For 7 crystals that contain carbon, the table reports the maximum zone-centre phonon frequency without LO shift, density of states near the Fermi level and mean nearest-neighbour distance. These are calculated values: the unnamed code was used with PBEsol throughout. The column with the mean atomic mass is derived from the formula of each crystal rather than calculated.

```
crystal           max. phonon at Γ, no LO shift (cm⁻¹)  DOS within 0.2 eV of the Fermi level (states/eV per atom)  mean atomic mass (u)  mean nearest-neighbour distance (Å)
LiNiBC (P4/nmm)                                1235.95                                                      0.647                    22                                 1.76
Ti4V2CN (P-3m1)                                 645.47                                                      1.137                    40                                 2.25
HfTi3C4 (P4/mmm)                                696.36                                                      0.152                    46                                 2.14
Zr2HfCN2 (P-3m1)                                596.49                                                      0.284                    67                                 2.26
TaNb2C3 (P-3m1)                                 664.48                                                      0.333                    67                                 2.22
Ta2VCN2 (Amm2)                                  753.64                                                      0.206                    75                                 2.00
GeSn2Pb4C (Pm)                                  536.82                                                      0.398                   144                                 2.63
```

The mean nearest-neighbour distance ranges from 1.76 Å for LiNiBC to 2.63 Å for GeSn2Pb4C. The order of the crystals by mean nearest-neighbour distance is the exact reverse of their order by maximum zone-centre phonon frequency without LO shift, for every crystal in the table.